Transverse speed of sound, bulk modulus and longitudinal speed of sound across crystals of four elements

Table entries give the transverse speed of sound, bulk modulus and longitudinal speed of sound for 10 crystals of four elements. These values come from PET-MAD-S 1.6 calculations carried out in UPET. Mean atomic masses are taken from the formula of each crystal.

```
crystal       structure  transverse speed of sound (km/s)  bulk modulus (GPa)  mean atomic mass (u)  longitudinal speed of sound (km/s)
LiAgPdH2           Cmcm                              1.76               63.83                  44.6                                 3.7
Li2AlGaTe4          I-4                              1.82               28.53                  77.6                                 3.3
Mg2InAgSe4        I-42m                              1.83               47.19                  73.4                                 3.9
Al2In3Sb3As2        R3m                              2.21               50.48                  91.4                                 4.1
InBBiAs             R3m                              2.29               59.14                 102.4                                 3.9
LuAgAs4O12          P-1                              2.31               42.94                  43.0                                 3.9
Si4GeSnC2            Pm                              3.99              109.15                  41.0                                 6.9
VWSi2C4            P3m1                              4.02              228.15                  42.4                                 7.6
Sc3AlGa3N7           Cm                              4.93              217.91                  33.5                                 8.5
AlB5P5N            P31m                              6.74              163.82                  20.8                                10.8
```

The bulk modulus ranges from 28.53 GPa for Li2AlGaTe4 to 228.15 GPa for VWSi2C4. Crystals with a higher bulk modulus tend to have a higher longitudinal speed of sound as well. LiAgPdH2 and Mg2InAgSe4 run against this tendency. LiAgPdH2 has the higher bulk modulus (63.83 GPa against 47.19 GPa), yet its longitudinal speed of sound is lower (3.7 km/s against 3.9 km/s). Calculations of this kind do not show whether all of these crystals can be made. Some of them exist only on paper.